Calculated density, Debye temperature and volume per atom for crystals of two elements

We calculated density, Debye temperature and volume per atom for 10 crystals of two elements with optB88-vdW in SIESTA 5.4.2, and the results are collected in the table below.

| crystal | density (g/cm³) | elastic Debye temperature (K) | volume per atom (Å³) |
|---|---|---|---|
| TiN (rock salt) | 5.3 | 927 | 9.63 |
| TiO2 (P4_2/mnm) | 4.2 | 752 | 10.61 |
| ZnO (rock salt) | 6.8 | 570 | 9.95 |
| IrO2 (Pa-3) | 12.5 | 521 | 9.90 |
| Al3Rh (Cu3Au type) | 5.1 | 374 | 14.83 |
| TiZn3 (Cu3Au type) | 6.8 | 365 | 14.83 |
| InAs (zinc blende) | 5.3 | 227 | 29.97 |
| NaBr (rock salt) | 3.2 | 223 | 26.69 |
| SrO (zinc blende) | 3.9 | 211 | 21.91 |
| HgTe (P3_121) | 8.6 | 153 | 31.56 |

The highest Debye temperature in the table belongs to TiN, at 927 K, and the lowest to HgTe, at 153 K. Sorting by Debye temperature mostly sorts by volume per atom in reverse: crystals with a higher Debye temperature generally show a smaller volume per atom. TiO2 goes against this: its Debye temperature is higher than that of IrO2 (752 K against 521 K), yet its volume per atom is larger (10.61 Å³ against 9.90 Å³). Averaged over the 3 crystals that contain titanium, the Debye temperature is 681 K. The others average 326 K.